### A survey of electron affinity, minimum direct gap and ionisation energy in films that contain gallium

The 11 films that contain gallium in the table below are compared by their electron affinity, minimum direct gap and ionisation energy. Every entry is a calculated value, obtained with PBEsol+D3(BJ) as implemented in GPAW. Before these calculations, the structures were relaxed with a different method, r2SCAN.

| crystal | crystal structure | film | electron affinity (eV) | minimum direct gap (eV) | ionisation energy (eV) |
|---|---|---|---|---|---|
| AlGa2As2P(010) | Cm | 5.9 Å | 4.970 | 0.7 | 5.3 |
| AlGaInN3(001) | P2_1 | 9.8 Å | 4.494 | 1.6 | 6.1 |
| Al4GaP5(100) | Imm2 | 7.8 Å | 4.317 | 1.4 | 5.7 |
| Al2GaAs2P(11-20) | P3m1 | 7.9 Å | 4.233 | 1.4 | 5.4 |
| Ga2SeS(110) | Pmn2_1 | 10.4 Å | 4.160 | 1.4 | 5.6 |
| GaAs(110) | zinc blende | 10.1 Å | 4.116 | 1.1 | 4.9 |
| Ga5As3P2(100) | Imm2 | 7.9 Å | 4.073 | 1.1 | 5.1 |
| Ga2InSb3(100) | I-4m2 | 8.8 Å | 4.039 | 0.5 | 4.5 |
| GaInSbP(11-20) | P3m1 | 8.4 Å | 3.916 | 1.0 | 4.9 |
| Ga3Sb2As(100) | I-4m2 | 4.2 Å | 3.870 | 0.8 | 4.7 |
| Ga2AsN(11-20) | P3m1 | 3.6 Å | 3.232 | 2.1 | 5.3 |

Of all the entries, AlGaInN3(001) shows the highest ionisation energy and Ga2InSb3(100) the lowest: 6.1 eV against 4.5 eV. A larger minimum direct gap usually goes along with a higher ionisation energy, although the pattern is not strict. The tendency does not hold everywhere. For GaAs(110), the minimum direct gap is 1.1 eV, above the 0.7 eV of AlGa2As2P(010), but the ionisation energy of GaAs(110), 4.9 eV, is lower than that of AlGa2As2P(010), 5.3 eV. Ga2AsN(11-20) and Al4GaP5(100) form another exception: Ga2AsN(11-20) has the larger minimum direct gap (2.1 eV against 1.4 eV), yet its ionisation energy of 5.3 eV is lower than the 5.7 eV of Al4GaP5(100). The 3 crystals that contain antimony have a mean ionisation energy of 4.7 eV, the others one of 5.4 eV.